A comparison of mean nearest-neighbour distance and density across crystals that contain tin

For 13 crystals that contain tin, we collect here the mean nearest-neighbour distance and density as obtained from rSCAN calculations carried out in GPAW. The mean atomic mass is not a result of the calculations but follows directly from the chemical formula.

\begin{tabular}{lrrr}
\hline
crystal & mean atomic mass (u) & mean nearest-neighbour distance (Å) & density (g/cm³) \\
\hline
Mg4SiSnO8 (F-43m) & 26.6 & 1.8671 & 4.26 \\
TiSnF6 (Fm-3m) & 35.1 & 1.9385 & 3.04 \\
SiSnC2 (P3m1) & 42.7 & 1.9719 & 5.42 \\
SnO2 (fluorite) & 50.2 & 2.1878 & 7.76 \\
Si5Sn (P3m1) & 43.2 & 2.3868 & 3.21 \\
SiSn (Fmmm) & 73.4 & 2.5216 & 4.29 \\
SiSn (zinc blende) & 73.4 & 2.6022 & 4.49 \\
SiSn2 (P3m1) & 88.5 & 2.6361 & 4.94 \\
ScCuSn (half-Heusler) & 75.7 & 2.6824 & 6.35 \\
SiSn (I-4m2) & 73.4 & 2.7819 & 5.69 \\
LuAuSn (half-Heusler) & 163.5 & 2.8620 & 11.29 \\
SnSb (NiAs type) & 120.2 & 3.0857 & 6.82 \\
InSn (P3m1) & 116.8 & 3.2961 & 7.23 \\
\hline
\end{tabular}

Crystals with a higher mean atomic mass tend to have a larger mean nearest-neighbour distance as well. Among the departures from this tendency is SiSn2. Its mean atomic mass of 88.5 u exceeds the 73.4 u of SiSn (I-4m2), whereas its mean nearest-neighbour distance (2.6361 Å) is smaller than the 2.7819 Å found for SiSn (I-4m2). A second exception concerns LuAuSn and InSn. Although LuAuSn has the higher mean atomic mass (163.5 u against 116.8 u), its mean nearest-neighbour distance is smaller than that of InSn (2.8620 Å against 3.2961 Å). In terms of mean nearest-neighbour distance, the table spans from Mg4SiSnO8, at 1.8671 Å, up to InSn, at 3.2961 Å.